## Computed band gap, electron affinity and ionisation energy for a set of films that contain cadmium

Calculations with r2SCAN in VASP gave the band gap, electron affinity and ionisation energy of the 11 films that contain cadmium shown below. Prior to the calculations, each structure was relaxed using PBE.

| crystal | crystal structure | film | band gap (eV) | electron affinity (eV) | ionisation energy (eV) |
|---|---|---|---|---|---|
| CdO(001) | rock salt | 11.9 Å | 0.150 | 4.92 | 5.1 |
| CdSe(110) | zinc blende | 13.1 Å | 1.517 | 4.48 | 6.0 |
| Cd5Te3Se2(110) | – | 12 Å, Se at the surface | 1.369 | 4.31 | 5.7 |
| CdBiS2Br(100) | C2/m | 13.2 Å | 1.014 | 4.28 | 5.3 |
| Cd2SeS(11-20) | R-3m | 4.0 Å | 1.384 | 4.21 | 5.6 |
| ZnCd2SeS2(11-20) | P3m1 | 8.3 Å | 2.104 | 4.10 | 6.2 |
| CdSb(001) | Pbca | 13.1 Å | 0.687 | 3.95 | 4.6 |
| MgCd2Te3(11-20) | P3m1 | 9.3 Å | 2.149 | 3.61 | 5.8 |
| Cd2TeSe(11-20) | P3m1 | 4.5 Å | 2.522 | 3.46 | 6.0 |
| ZnCdSeS(11-20) | P3m1 | 4.1 Å | 2.922 | 3.45 | 6.4 |
| BaCd2As2(10-11) | P-3m1 | 10.6 Å | 0.996 | 2.87 | 3.9 |

Crystals with a higher ionisation energy tend to have a larger band gap as well. The trend does not hold for CdO(001) against BaCd2As2(10-11). Although CdO(001) has a higher ionisation energy, 5.1 eV compared with 3.9 eV, its band gap of 0.150 eV is smaller than the 0.996 eV of BaCd2As2(10-11).

No crystal in the table exceeds the ionisation energy of ZnCdSeS(11-20), which is 6.4 eV. None falls below that of BaCd2As2(10-11), which is 3.9 eV. The 6 crystals that contain selenium have a mean ionisation energy of 6.0 eV, against 4.9 eV for the others.